### Computed density and volume per atom for a set of crystals of space group I4/mmm that contain hydrogen

For 15 crystals of space group I4/mmm that contain hydrogen, the density and volume per atom were calculated with PBE, using VASP 6.6.1. The results are given in the table below. The mean atomic mass in the table is not a result of the calculations. It follows directly from the formula.

```
crystal  mean atomic mass (u)  density (g/cm³)  volume per atom (Å³)
HfH2                    60.17             11.4                  8.74
MoH3                    24.74              7.1                  5.81
SnH2Br2                 56.11              4.9                 18.87
Cs3H                    99.93              2.0                 83.49
BaH                     69.17              4.6                 24.93
CaTl2H2                 90.17              6.8                 22.06
CsH3                    33.98              3.1                 18.44
Be5H                     7.68              1.3                  9.75
BeH4                     2.61              0.9                  4.90
Li2H                     4.96              0.6                 14.13
In2H5                   33.53              3.0                 18.75
ZnH5                    11.74              1.7                 11.73
Ga8H                    62.09              5.9                 17.46
Sr2NbH4                 38.88              3.6                 17.71
Na2H5                    7.29              0.8                 14.76
```

In most cases, a higher mean atomic mass goes together with a higher density. Compare Cs3H and MoH3: the mean atomic mass is higher for Cs3H (99.93 u as opposed to 24.74 u), yet the density of Cs3H is lower, at 2.0 g/cm³ against 7.1 g/cm³. Cs3H has heavier atoms than MoH3, which on its own would raise its density. Its atoms, however, take up more room: 83.49 Å³ per atom for Cs3H against 5.81 Å³ for MoH3. Because density is the ratio of mass to volume per atom, the volume difference decides the comparison.